**Results for crystals of two elements: volume per atom and density**

This table gives the volume per atom and density of 9 crystals of two elements as calculated with PBE in the unnamed code. No calculation enters the mean atomic mass, which follows from the composition given by each formula.

```
crystal         volume per atom (Å³)  density (g/cm³)  mean atomic mass (u)
Ga3As (P6/mmm)                 25.64              4.6                  71.0
Al8N7 (P1)                     11.32              3.1                  20.9
Fe2Rh (P6/mmm)                 12.13              9.8                  71.5
In2O3 (Pm-3m)                  14.21              6.5                  55.5
Be3Te4 (P-6m2)                 39.05              3.3                  76.8
Ta2Sn3 (P-3m1)                 23.79             10.0                 143.6
In3As (R-3m)                   37.82              4.6                 104.8
Au3Br2 (P-3m1)                 23.23             10.7                 150.1
Si4Ge3 (R3)                    21.72              3.6                  47.2
```

The highest density in this set belongs to Au3Br2 (10.7 g/cm³) and the lowest to Al8N7 (3.1 g/cm³). In most pairs of crystals, the one with the higher density also has the higher mean atomic mass.

Compare In2O3 with Be3Te4: although In2O3 has the higher density, 6.5 g/cm³ as opposed to 3.3 g/cm³, its mean atomic mass (55.5 u) is lower than that of Be3Te4 (76.8 u). Why is Be3Te4 less dense than In2O3 when its atoms are heavier? They take up more room, at 39.05 Å³ per atom against 14.21 Å³. The comparison of Fe2Rh with In3As shows yet another exception of the same kind. With 9.8 g/cm³, Fe2Rh has the higher density (against 4.6 g/cm³ for In3As), and still its mean atomic mass, 71.5 u, is lower than the 104.8 u obtained for In3As. The atoms of In3As are heavier than those of Fe2Rh, yet In3As is less dense. The reason is the volume per atom, which is 37.82 Å³ for In3As and 12.13 Å³ for Fe2Rh.